**Table of band gap and ionisation energy for films that contain aluminium**

Listed are 7 films that contain aluminium with their band gap and ionisation energy, as calculated in VASP with LAK. These calculations used structures relaxed previously with HSE06.

| crystal | crystal structure | film | band gap (eV) | ionisation energy (eV) |
|---|---|---|---|---|
| SrAlGaS4(100) | P4/nbm | 11.0 Å | 3.58 | 6.792 |
| Al4GaAsP4(010) | Cm | 7.8 Å | 1.94 | 5.996 |
| ZnAlAsSe(11-20) | R3m | 8.0 Å | 2.46 | 5.920 |
| AlCdAsSe(11-20) | R3m | 8.2 Å | 2.24 | 5.848 |
| ZnAlSbTe(11-20) | R3m | 4.3 Å | 2.13 | 5.407 |
| AlBN2(11-20) | R3m | 4.3 Å | 1.70 | 5.003 |
| Al2BAs3(010) | Imm2 | 22.8 Å | 1.06 | 4.897 |

The highest ionisation energy was found for SrAlGaS4(100), at 6.792 eV. The lowest ionisation energy was that of Al2BAs3(010), at 4.897 eV. On the whole, a larger band gap went with a higher ionisation energy in this table. The comparison of AlCdAsSe(11-20) with Al4GaAsP4(010) ran the other way. With 2.24 eV against 1.94 eV, AlCdAsSe(11-20) had the larger band gap, yet its ionisation energy of 5.848 eV was lower than the 5.996 eV of Al4GaAsP4(010).